**Calculated mean nearest-neighbour distance and density of crystals of three elements**

Values: mean nearest-neighbour distance and density of 21 crystals of three elements, obtained from LDA+U calculations run in Quantum ESPRESSO 7.5. The mean atomic mass follows directly from the formula.

| crystal | structure | mean atomic mass (u) | mean nearest-neighbour distance (Å) | density (g/cm³) |
|---|---|---|---|---|
| Mg2SiO4 | spinel | 20.1 | 1.768 | 3.660 |
| Zn2SiO4 | spinel | 31.8 | 1.773 | 5.639 |
| TiSi3O8 | Immm | 21.7 | 1.776 | 4.330 |
| TiSiO4 | I4_1md | 23.3 | 1.779 | 4.344 |
| Ti3SiO8 | Immm | 25.0 | 1.841 | 4.350 |
| Ti2CO2 | I-4m2 | 27.9 | 1.872 | 3.864 |
| TiGeO4 | Cmmm | 30.7 | 1.899 | 5.229 |
| ZnAl2O4 | spinel | 26.2 | 1.906 | 4.713 |
| MgAl2O4 | spinel | 20.3 | 1.910 | 3.642 |
| ZrTi3O8 | Immm | 30.2 | 1.957 | 4.641 |
| Ti2SiO2 | I-4m2 | 31.2 | 1.963 | 3.412 |
| ZnGeO2 | Cmmm | 42.5 | 1.966 | 4.927 |
| Mg5ZnO6 | P-6m2 | 23.6 | 1.991 | 3.650 |
| MgZnO2 | R-3m | 30.4 | 2.087 | 5.485 |
| SrTiO3 | cubic perovskite | 36.7 | 2.093 | 5.271 |
| MnPS3 | C2/m | 36.4 | 2.136 | 3.111 |
| GaCuSe2 | I-42d | 72.8 | 2.384 | 5.745 |
| Cr2CdS4 | spinel | 49.2 | 2.398 | 4.410 |
| MgZnSe2 | P6_3mc | 61.9 | 2.448 | 4.380 |
| AlCuTe2 | P3m1 | 86.4 | 2.546 | 5.337 |
| MgZnTe2 | P6_3mc | 86.2 | 2.644 | 4.826 |

In most pairs of crystals, the one with the higher mean atomic mass also has the larger mean nearest-neighbour distance. Compare Zn2SiO4 and Mg5ZnO6: the mean atomic mass is 31.8 u against 23.6 u, so higher for Zn2SiO4, but the mean nearest-neighbour distance of Zn2SiO4, 1.773 Å, is smaller than the 1.991 Å of Mg5ZnO6. The mean nearest-neighbour distance ranges from 1.768 Å for Mg2SiO4 to 2.644 Å for MgZnTe2.